### Computed minimum optical phonon frequency and estimated Vickers hardness for crystals of space group I-4m2

The table lists the calculated minimum optical phonon frequency and estimated Vickers hardness of 14 crystals of space group I-4m2, obtained with PET-OMAD-S in UPET.

```
crystal    min. optical phonon at Γ (cm⁻¹)  estimated Vickers hardness (GPa)
AlGa2N3                                166                             15.66
Al3AsP2                                 98                              6.06
AlGa2P3                                 91                              6.63
AlGa2As2N                               73                              6.30
AlGa4P5                                 72                              6.66
Ge5C                                    68                              7.03
Ga2InP3                                 66                              5.52
Al3Sb2P                                 61                              4.73
SiGe9                                   60                              6.20
In3P2N                                  56                              5.23
In3AsP2                                 55                              4.40
AlIn2Sb3                                45                              3.50
GaIn2Sb2P                               45                              3.72
AlIn4Sb5                                36                              3.17
```

Crystals with a higher estimated Vickers hardness tend to have a higher minimum optical phonon frequency. One exception is Ge5C, whose estimated Vickers hardness (7.03 GPa) is higher than that of Al3AsP2 (6.06 GPa) while its minimum optical phonon frequency (68 cm⁻¹) is lower than that of Al3AsP2 (98 cm⁻¹). SiGe9 and Ga2InP3 also run counter to the trend, with estimated Vickers hardness values of 6.20 GPa and 5.52 GPa but minimum optical phonon frequency values of 60 cm⁻¹ and 66 cm⁻¹, respectively, i.e., a higher estimated Vickers hardness but a lower minimum optical phonon frequency for SiGe9. For the 3 crystals that contain nitrogen, the mean estimated Vickers hardness is 9.06 GPa, compared with 5.24 GPa for the rest. AlGa2N3 has the highest estimated Vickers hardness in the table (15.66 GPa), and AlIn4Sb5 has the lowest estimated Vickers hardness (3.17 GPa).